Below, maximum gap near the Fermi level, maximum shift of a host atom and outward shift of the neighbours for 7 point defects in crystals that contain molybdenum. All of it was calculated in the unnamed code at the PBE level.

| crystal | crystal structure | defect | max. gap near the Fermi level (eV) | max. shift of a host atom (Å) | mean outward shift of neighbours (Å) |
|---|---|---|---|---|---|
| WMoO6 | P4mm | W vacancy, cell of 31 atoms | 1.469 | 0.294 | 0.01 |
| WMoTe4 | – | Mo-on-W antisite, sheet, cell of 36 atoms | 1.014 | 0.005 | 0.00 |
| W2MoSeS5 | – | W vacancy (next to 5 S and 1 Se), sheet, cell of 26 atoms | 0.641 | 0.267 | 0.02 |
| NbReMoS6 | – | S vacancy (next to 1 Mo and 2 Re), sheet, cell of 26 atoms | 0.458 | 0.090 | -0.01 |
| MoPBr | – | P vacancy, sheet, cell of 35 atoms | 0.223 | 0.394 | 0.08 |
| Ba2CaMoO6 | I4/m | Ba vacancy, cell of 39 atoms | 2.201 | 0.268 | 0.13 |
| WMoS4 | – | W-on-Mo antisite, sheet, cell of 36 atoms | 1.690 | 0.005 | 0.00 |

A larger maximum shift of a host atom usually comes with a larger outward shift of the neighbours here, with some exceptions. The S vacancy in NbReMoS6 breaks this: its maximum shift of a host atom is larger than that of the Mo-on-W antisite in WMoTe4, 0.090 Å against 0.005 Å, yet its outward shift of the neighbours is smaller, -0.01 Å against 0.00 Å. The W vacancy in W2MoSeS5 and the Ba vacancy in Ba2CaMoO6 have nearly the same maximum shift of a host atom, 0.267 Å and 0.268 Å, but clearly different outward shifts of the neighbours, 0.02 Å and 0.13 Å.